Screening results: change in volume per atom, density of states near the Fermi level and distance to the site's neighbours for point defects in crystals that contain ruthenium

Using VASP with PBE, we computed the change in volume per atom, density of states near the Fermi level and distance to the site's neighbours for a set of 9 point defects in crystals that contain ruthenium, listed in the table that follows.

```json
[
  {"crystal": "CoNiRu", "crystal structure": "P3m1", "defect": "11.1% Au", "change in volume (%)": 1.50, "DOS within 0.4 eV of the Fermi level (states/eV per atom)": 1.450, "mean distance to neighbours (Å)": 2.646},
  {"crystal": "AgIrRu2", "crystal structure": "Pmmm", "defect": "25% Pd", "change in volume (%)": 0.93, "DOS within 0.4 eV of the Fermi level (states/eV per atom)": 1.141, "mean distance to neighbours (Å)": 2.788},
  {"crystal": "Al4CuRu", "crystal structure": "P4/mmm", "defect": "25% Pt", "change in volume (%)": 0.92, "DOS within 0.4 eV of the Fermi level (states/eV per atom)": 0.367, "mean distance to neighbours (Å)": 2.629},
  {"crystal": "Pt3Ru5", "crystal structure": "Pmm2", "defect": "16.7% Au", "change in volume (%)": 0.92, "DOS within 0.4 eV of the Fermi level (states/eV per atom)": 1.172, "mean distance to neighbours (Å)": 2.787},
  {"crystal": "NiRuSi4", "crystal structure": "Cmmm", "defect": "Ir-doped, +3% biaxial strain in the (110) plane, cell of 24 atoms", "change in volume (%)": 0.34, "DOS within 0.4 eV of the Fermi level (states/eV per atom)": 0.314, "mean distance to neighbours (Å)": 2.493},
  {"crystal": "Al8CoCuRu2", "crystal structure": "P4/mmm", "defect": "Pd-doped, cell of 48 atoms", "change in volume (%)": 0.20, "DOS within 0.4 eV of the Fermi level (states/eV per atom)": 0.397, "mean distance to neighbours (Å)": 2.566},
  {"crystal": "ScRu2", "crystal structure": "P6_3/mmc", "defect": "8.33% Hf", "change in volume (%)": -0.07, "DOS within 0.4 eV of the Fermi level (states/eV per atom)": 1.051, "mean distance to neighbours (Å)": 3.064},
  {"crystal": "CoRu2Mo", "crystal structure": "P4/mmm", "defect": "25% Ti", "change in volume (%)": -0.11, "DOS within 0.4 eV of the Fermi level (states/eV per atom)": 0.991, "mean distance to neighbours (Å)": 2.677},
  {"crystal": "RuBiO3", "crystal structure": "R3c", "defect": "Cd-doped, cell of 30 atoms", "change in volume (%)": -0.41, "DOS within 0.4 eV of the Fermi level (states/eV per atom)": 0.675, "mean distance to neighbours (Å)": 2.513}
]
```

Sorting the table by density of states near the Fermi level shows that the distance to the site's neighbours mostly increases along with it, in the sense that a higher density of states near the Fermi level tends to go with a larger distance to the site's neighbours. An exception to this trend shows up with CoNiRu with 11.1% Au and ScRu2 with 8.33% Hf. Although CoNiRu with 11.1% Au has the higher density of states near the Fermi level of the two (1.450 states/eV per atom against 1.051 states/eV per atom), its distance to the site's neighbours is smaller, at 2.646 Å against 3.064 Å.